Crystals of space group Pm that contain oxygen: effective electron mass, mean nearest-neighbour distance and density

For 11 crystals of space group Pm that contain oxygen I have put together the effective electron mass, mean nearest-neighbour distance and density below. None of these numbers are measured. They come from r2SCAN calculations run in VASP. The mean atomic mass column did not need any calculation, since it comes straight from the chemical formula.

| crystal | electron mass (mₑ) | mean nearest-neighbour distance (Å) | density (g/cm³) | mean atomic mass (u) |
|---|---|---|---|---|
| BaCaZrHfO6 | 0.662 | 2.1508 | 6.40 | 54 |
| ZrHf2SiO8 | 0.749 | 1.9488 | 7.36 | 50 |
| MgZnGa2In2O8 | 0.247 | 1.9845 | 5.95 | 42 |
| ZrHfSi2O8 | 2.089 | 1.7327 | 5.88 | 38 |
| HfSi2GeO8 | 0.645 | 1.8322 | 6.48 | 36 |
| Nb2SbPO10 | 0.754 | 1.7790 | 4.27 | 36 |
| Mg3Zn5O8 | 0.277 | 1.9674 | 4.63 | 33 |
| ZrSiGe2O8 | 0.556 | 1.8690 | 5.54 | 33 |
| ZrTi2GeO8 | 1.730 | 1.8375 | 3.12 | 32 |
| ZrSi2GeO8 | 0.747 | 1.8347 | 5.13 | 29 |
| TiSi2GeO8 | 1.116 | 1.8203 | 4.77 | 25 |

As a rough guide, the crystals whose effective electron mass is larger are mostly the ones whose mean nearest-neighbour distance is smaller. The tendency does not hold for ZrHf2SiO8 and HfSi2GeO8. Although ZrHf2SiO8 has a larger effective electron mass (0.749 mₑ against 0.645 mₑ), its mean nearest-neighbour distance (1.9488 Å) is larger than that of HfSi2GeO8 (1.8322 Å). Likewise, BaCaZrHfO6 has a larger effective electron mass than Mg3Zn5O8 (0.662 mₑ and 0.277 mₑ), but the mean nearest-neighbour distance of BaCaZrHfO6 is larger than that of Mg3Zn5O8, with 2.1508 Å against 1.9674 Å. Take TiSi2GeO8 1.116 mₑ, ZrSi2GeO8 0.747 mₑ, HfSi2GeO8 0.645 mₑ. Only one element is replaced each time, by the next one down the same group, and the effective electron mass goes down at each step.